# Calculated band gap and effective electron mass of crystals of space group P6_3mc

The following table holds results for 7 crystals of space group P6_3mc, namely their band gap and effective electron mass. These were computed with r2SCAN in VASP. The crystal structures used here were relaxed beforehand with PBE. The mean atomic mass follows from the formula of each crystal, so it is known before any calculation is run.

\begin{tabular}{lrrr}
\hline
crystal & mean atomic mass (u) & band gap (eV) & electron mass (mₑ) \\
\hline
Be2HgS3 & 52.47 & 1.4 & 0.275 \\
GaPb3PO7 & 69.52 & 2.9 & 0.621 \\
MgTe & 75.95 & 3.0 & 0.194 \\
Sr3GaPO7 & 39.63 & 3.4 & 0.493 \\
VAlO4 & 23.65 & 3.7 & 3.140 \\
Ba3GaPO7 & 52.06 & 3.7 & 0.533 \\
AlNO4 & 17.50 & 4.9 & 0.676 \\
\hline
\end{tabular}

Of the crystals in the table, VAlO4 has the largest effective electron mass, at 3.140 mₑ, and MgTe has the smallest, at 0.194 mₑ. In this table, a larger effective electron mass mostly goes along with a lower mean atomic mass. This does not hold for GaPb3PO7 and Sr3GaPO7. Although GaPb3PO7 has the larger effective electron mass of the two (0.621 mₑ against 0.493 mₑ), its mean atomic mass is higher, at 69.52 u against 39.63 u.

Whether each of these crystals can be made is not something these calculations show, and some exist only on paper.